# Calculated formation energy, effective electron mass and minimum direct gap for crystals of space group P2_1/c

The table lists the formation energy, effective electron mass and minimum direct gap of 8 crystals of space group P2_1/c, calculated with r2SCAN in VASP.

| crystal | formation energy (eV/atom) | electron mass (mₑ) | minimum direct gap (eV) |
|---|---|---|---|
| LuYAl2O6 | -3.419 | 0.418 | 3.563 |
| ZrSiO4 | -3.182 | 1.028 | 3.244 |
| YTaO4 | -3.525 | 0.672 | 3.221 |
| ZrGeO4 | -2.720 | 0.800 | 3.167 |
| K2TeCl6 | -1.446 | 1.077 | 3.166 |
| ScTaO4 | -3.485 | 0.683 | 3.114 |
| NaSb | -0.455 | 0.298 | 0.875 |
| CsSb | -0.613 | 0.468 | 0.842 |

No clear relation between the effective electron mass and the minimum direct gap was found in this table.